**Results for crystals of space group Imm2: formation energy and maximum atomic spin moment**

The formation energy and maximum atomic spin moment of 8 crystals of space group Imm2 were computed with VASP 6.6.1, using PBE, and are shown in the following table. The mean atomic mass is given by the formula of each crystal and was not computed.

```
crystal    mean atomic mass (u)  formation energy (eV/atom)  max. spin moment of an atom (μB)
YFe11Re                   68.42                       −0.02                               2.5
Mn2HgSe2S                 83.41                       −0.33                               4.3
AlCoAgO3                  40.30                       −1.37                               2.5
Co3Ir                     92.25                        0.01                               1.7
LuAl7Fe5                  49.47                       −0.40                               2.2
Zn2CuO3                   40.38                       −1.05                               0.5
Sr2RhS2O2                 53.47                       −1.47                               0.5
Co3Re                     90.75                        0.07                               1.0
```

Of the crystals in the table, Co3Re has the highest formation energy (0.07 eV/atom) and Sr2RhS2O2 the lowest (−1.47 eV/atom). Crystals with a higher formation energy mostly have a higher mean atomic mass as well. Compare Zn2CuO3 with Sr2RhS2O2. The formation energy of Zn2CuO3 is higher (−1.05 eV/atom against −1.47 eV/atom), while its mean atomic mass is lower (40.38 u against 53.47 u), contrary to the tendency. The 3 crystals that contain oxygen have a mean formation energy of −1.30 eV/atom. For the others, the mean is −0.13 eV/atom.